Each row holds one of 17 crystals that contain silicon. The columns give the effective electron mass, longitudinal speed of sound, band gap and estimated Vickers hardness, calculated with r2SCAN in the unnamed plane-wave code.

| crystal | structure | electron mass (mₑ) | longitudinal speed of sound (km/s) | band gap (eV) | estimated Vickers hardness (GPa) |
|---|---|---|---|---|---|
| SiC | zinc blende | 0.3 | 12.44 | 1.7 | 31 |
| Si4SnC5 | I-4m2 | 0.3 | 10.04 | 1.4 | 25 |
| Si3SnC4 | P-43m | 0.5 | 9.59 | 2.0 | 24 |
| Si3Ge3N8 | C2 | 0.4 | 9.46 | 3.5 | 21 |
| Si13C | R3 | 0.3 | 9.27 | 0.9 | 12 |
| Si13Ge | R3 | 0.3 | 8.53 | 0.8 | 10 |
| SiGe5N8 | I-4 | 0.3 | 8.34 | 2.8 | 18 |
| SiSnC2 | P3m1 | 0.4 | 7.92 | 2.0 | 19 |
| Si3GeSn2N8 | Pm | 0.3 | 7.65 | 2.5 | 11 |
| Si9Ge2Sn | P31m | 0.3 | 7.11 | 0.5 | 9 |
| Si9GeSn2 | P31m | 0.3 | 6.73 | 0.4 | 9 |
| Si9Ge2Sn | Fmm2 | 0.2 | 6.68 | 0.4 | 7 |
| Si4GeSn | P3m1 | 0.3 | 6.43 | 0.3 | 8 |
| Si9GeSn2 | Fmm2 | 0.2 | 6.35 | 0.4 | 7 |
| Si6Ge5Sn | P31m | 0.4 | 6.24 | 0.5 | 9 |
| Si4Ge5Sn | I-4m2 | 0.3 | 5.91 | 0.4 | 8 |
| Si2Ge3Sn | Cmc2_1 | 0.1 | 5.58 | 0.5 | 8 |

A mean estimated Vickers hardness of 10 GPa holds for the 12 crystals that contain germanium. The remaining crystals give a mean of 22 GPa. A higher longitudinal speed of sound tends to go with a higher estimated Vickers hardness. The rule does not hold for every pair. Si9Ge2Sn (Fmm2) and Si6Ge5Sn form an exception. The longitudinal speed of sound of Si9Ge2Sn (Fmm2) is 6.68 km/s, against 6.24 km/s for Si6Ge5Sn. The estimated Vickers hardness of Si9Ge2Sn (Fmm2) is 7 GPa, which is lower than the 9 GPa of Si6Ge5Sn.